## Crystals of three elements: refractive index at 193 nm and refractive index at 589 nm

Calculations with LDA in GPAW 26.7.0 give the refractive index at 193 nm and refractive index at 589 nm of the 8 crystals of three elements shown in the table. Structural relaxation preceded the calculations and was done with r2SCAN. The mean atomic mass is not a calculated result but follows from the chemical formula.

| crystal | structure | refractive index at 193 nm | mean atomic mass (u) | refractive index at 589 nm |
|---|---|---|---|---|
| Al3Ga5C6 | Pm | 2.497 | 35.83 | 3.6 |
| AlCuS2 | Pmn2_1 | 2.616 | 38.66 | 3.2 |
| AlCuS2 | I-42d | 2.918 | 38.66 | 3.0 |
| CuInS2 | P-4m2 | 1.894 | 60.62 | 2.8 |
| CdSnP2 | P-4m2 | 1.094 | 73.27 | 3.5 |
| NbCo2Ag | Pm-3m | 1.116 | 79.66 | 3.2 |
| NbCo2Ag | Heusler | 1.132 | 79.66 | 3.8 |
| CdPbP2 | P-4m2 | 1.054 | 95.39 | 3.3 |

CdPbP2 has the lowest refractive index at 193 nm (1.054), and AlCuS2 (I-42d) the highest (2.918). A higher refractive index at 193 nm tends to go with a lower mean atomic mass. Although the refractive index at 193 nm of AlCuS2 (I-42d) is higher than that of Al3Ga5C6 (2.918 against 2.497), its mean atomic mass is higher (38.66 u against 35.83 u). For the 3 crystals that contain aluminium, the mean refractive index at 193 nm is 2.677, against 1.258 for the others.